Calculated change in volume per atom, substitution energy, density of states near the Fermi level and distance to the site's neighbours of bismuth-doped crystals

This table holds calculated change in volume per atom, substitution energy, density of states near the Fermi level and distance to the site's neighbours for 10 bismuth-doped crystals. The calculations were done in the unnamed plane-wave code at the PBEsol level.

```
crystal     crystal structure                      defect  change in volume (%)  substitution energy (eV)  DOS within 0.4 eV of the Fermi level (states/eV per atom)  mean distance to neighbours (Å)
Ag3AuPb3Sb               Pmm2  Bi-doped, cell of 32 atoms                   0.2                      0.02                                                       0.41                            3.521
CdO                 rock salt  Bi-doped, cell of 32 atoms                   2.5                      0.33                                                       0.05                            2.381
ThGeSe                 I4/mmm  Bi-doped, cell of 30 atoms                   1.3                      0.34                                                       0.25                            3.083
Hf4TiC2N3                 R3m  Bi-doped, cell of 30 atoms                   2.5                      8.12                                                       0.28                            2.424
HfTi2VO8                 Cmm2  Bi-doped, cell of 24 atoms                  10.4                      5.61                                                       0.19                            2.286
MgCu3Se2S2               P3m1  Bi-doped, cell of 32 atoms                   2.0                      2.16                                                       0.56                            2.635
BaZnPdSb2              P4/nmm  Bi-doped, cell of 30 atoms                   0.7                      0.36                                                       0.30                            2.797
Ni4SiGe                Pmn2_1  Bi-doped, cell of 24 atoms                   5.0                      3.17                                                       0.50                            2.617
CoSn2                  I4/mcm  Bi-doped, cell of 24 atoms                   1.2                      0.74                                                       0.56                            3.160
Si2Ge3Sn                 P3m1  Bi-doped, cell of 24 atoms                   1.3                      0.91                                                       0.17                            2.707
```

As a rule, the substitution energy is higher where the change in volume per atom is larger, though the rule is not strict. Compare Bi-doped CdO with Bi-doped CoSn2. The change in volume per atom of Bi-doped CdO is larger (2.5 % against 1.2 %), while its substitution energy is lower (0.33 eV against 0.74 eV), contrary to the tendency. The substitution energy ranges from 0.02 eV for Bi-doped Ag3AuPb3Sb to 8.12 eV for Bi-doped Hf4TiC2N3.

For the defects, two conventions apply: they are neutral, and atoms are exchanged with the pure elements.